The following table gathers 9 crystals of space group P3m1 that contain nitrogen, together with their lattice parameter a and formation energy as calculated at the PBE level in CP2K. The mean atomic mass is included for comparison. It follows from the formula rather than from any calculation.

| crystal | a (Å) | mean atomic mass (u) | formation energy (eV/atom) |
|---|---|---|---|
| ZnGeN2 | 3.23 | 41.51 | 0.039 |
| ZrCdSbN | 4.19 | 84.85 | -0.068 |
| HfCdSbN | 4.20 | 106.67 | -0.079 |
| TiCdSbN | 4.15 | 74.01 | -0.083 |
| AlGaIn2N4 | 3.38 | 47.80 | -0.335 |
| ScBN2 | 3.09 | 20.95 | -0.687 |
| ScB2N3 | 2.83 | 18.10 | -0.708 |
| ZrNbCN | 3.16 | 52.54 | -1.084 |
| Ti2VCN2 | 2.99 | 31.12 | -1.323 |

As for the lattice parameter a, the two ends of the range are marked by HfCdSbN with 4.20 Å and by ScB2N3 with 2.83 Å. As a rule, though not without exceptions, the crystals whose lattice parameter a is larger are also those whose mean atomic mass is higher. Not every pair follows the trend. Compare ZnGeN2 and ZrNbCN: the lattice parameter a is 3.23 Å for ZnGeN2 and 3.16 Å for ZrNbCN, while the mean atomic mass is 41.51 u and 52.54 u, so here the mean atomic mass is lower for the crystal whose lattice parameter a is larger.